This table holds electron affinity, minimum direct gap and ionisation energy for 8 films that contain yttrium. The values come from HSE06 calculations run in VASP. The geometries were taken from an earlier relaxation with r2SCAN.

```
crystal,crystal structure,film,electron affinity (eV),minimum direct gap (eV),ionisation energy (eV)
YScN2(100),P4/nmm,8.4 Å,2.459,0.775,3.234
YCN(010),C2/m,9.3 Å,2.138,1.125,3.260
YN(110),rock salt,6.9 Å,1.663,1.712,3.375
YAuSn(110),half-Heusler,4.7 Å,3.211,0.790,3.924
YScInN3(110),I4mm,9.4 Å,2.439,1.801,4.239
YSc2AlInN5(010),Imm2,9.2 Å,2.339,2.062,4.401
Y2HfO5(001),Cmcm,16.1 Å,1.180,4.341,5.391
YWN3(001),C2/c,11.6 Å,3.599,2.655,6.231
```

The ionisation energy and the minimum direct gap tend to rise together: a higher ionisation energy usually comes with a larger minimum direct gap. Compare YAuSn(110) with YCN(010). With 3.924 eV, YAuSn(110) has a higher ionisation energy than YCN(010) (3.260 eV), and still its minimum direct gap of 0.790 eV is smaller than that of YCN(010), which is 1.125 eV. The ionisation energy ranges from 3.234 eV for YScN2(100) up to 6.231 eV for YWN3(001).